Elastic constant C44, elastic constant C13, Young's modulus and density for a set of crystals of space group P3m1

We calculated elastic constant C44, elastic constant C13, Young's modulus and density for 10 crystals of space group P3m1. The method was r2SCAN, and the program was GPAW.

```
crystal	C44 (GPa)	C13 (GPa)	Young's modulus (GPa)	density (g/cm³)
Si3Ge	51.73	31.67	158	3.13
AlGaInP3	39.47	42.39	114	3.80
Al2SbAs	29.54	30.16	92	3.99
SrAlGeH	41.69	21.19	102	4.01
NaLi5Bi2	13.24	5.60	45	4.32
In2AsP	25.84	33.61	81	5.15
ZnCdHgS3	16.71	46.35	52	5.57
Zn3HgSe2S2	21.47	41.50	68	5.67
Zn2CdTe3	17.84	27.87	54	5.69
ZnCdHgTe3	14.56	27.84	44	6.40
```

Of all entries, ZnCdHgTe3 has the highest density (6.40 g/cm³). Si3Ge has the lowest (3.13 g/cm³). On the whole, the Young's modulus drops as the density rises. One exception involves Zn3HgSe2S2 and NaLi5Bi2. Of the two, Zn3HgSe2S2 has the higher density, 5.67 g/cm³ to 4.32 g/cm³. Its Young's modulus, at 68 GPa, is higher than the 45 GPa of NaLi5Bi2.

These results do not tell us whether every crystal here can be made. Some of them exist only on paper.